Substitution energy, distance to the site's neighbours and density of states near the Fermi level of point defects in crystals that contain antimony

Each row gives substitution energy, distance to the site's neighbours and density of states near the Fermi level for one of 9 point defects in crystals that contain antimony. The numbers were calculated with r2SCAN, using the unnamed plane-wave code.

\begin{tabular}{lrrrrr}
\hline
crystal & crystal structure & defect & substitution energy (eV) & mean distance to neighbours (Å) & DOS within 0.4 eV of the Fermi level (states/eV per atom) \\
\hline
Sb & R-3m & Ni-doped, cell of 32 atoms & 1.273 & 2.78 & 0.31 \\
AlGaInBSb4 & Cm & Si-doped, cell of 32 atoms & 1.218 & 2.66 & 0.12 \\
Sb3Te2 & R-3m & P-doped, cell of 65 atoms & 1.090 & 3.17 & 0.50 \\
Mg6GaSb & Pmm2 & Si-doped, cell of 32 atoms & 0.704 & 3.05 & 0.40 \\
GaInSbAs & R3m & Ge-doped, cell of 28 atoms & 0.507 & 2.54 & 0.13 \\
La2Sb & I4/mmm & Bi-doped, cell of 30 atoms & 0.497 & 3.44 & 1.10 \\
Pt2Bi3Sb & R-3 & Pb-doped, cell of 24 atoms & 0.494 & 2.88 & 0.35 \\
CuSn2Sb3 & Cc & Pb-doped, cell of 36 atoms & 0.234 & 2.94 & 0.14 \\
Al2InBSb4 & R3m & Si-doped, cell of 32 atoms & -1.214 & 2.75 & 0.09 \\
\hline
\end{tabular}

In these crystals, substitution energy and density of states near the Fermi level do not appear to be related in any clear way. The highest substitution energy in the table belongs to Ni-doped Sb, at 1.273 eV. The lowest belongs to Si-doped Al2InBSb4, at −1.214 eV.

All defects here carry no charge. The energies assume atoms are exchanged with the pure elements.